# A table of crystals that contain chromium with their net spin moments per atom

For 18 crystals that contain chromium, the table gives the net spin moments per atom. These are calculated values, obtained with r2SCAN in VASP 6.6.1. Before these calculations, the structures were relaxed with a different method, PBE+U. Unlike the other columns, the mean atomic mass needs no calculation of this kind, since the formula alone fixes it.

```
crystal      structure  net moment per atom (μB)  mean atomic mass (u)
RbCrGeO4          P6_3                     0.000                 39.16
Cs2VCrF10       Pmc2_1                     0.000                 39.91
KCr2InF10         Pmma                     0.000                 31.99
Cr8Ag5O16          P-1                     0.724                 41.77
CrCdB3O7          Cmme                     0.000                 25.74
CrIn6Sn2O9       Fm-3m                     0.222                 62.35
Cr3Te2O10          P-1                     0.400                 38.08
Zn3CrFe8O16       C222                     1.286                 33.96
Cs2Li3CrO4        Ibam                     0.300                 40.26
Ca3CrFeO6         R-3c                     0.181                 29.46
Li4Cr2O5          Fddd                     0.000                 19.25
Zn2CrFeO5     P6_3/mmc                     0.889                 35.40
Cr2Ga2Sb2O9       Pbam                     0.000                 42.06
Na2CrNiO4         Imma                     0.500                 27.58
Ba2SrCr2O6      I4/mmm                     0.545                 51.12
CaCr4Fe3O12       Im-3                     0.200                 30.38
Na4Cr2Tl2O7       P2/c                     0.267                 47.78
MgCrBi2O6           R3                     0.200                 59.03
```

The mean net spin moment per atom is 0.639 μB for the 4 crystals that contain iron and 0.226 μB for all the others. The net spin moment per atom and the mean atomic mass do not appear to be related in any clear way here.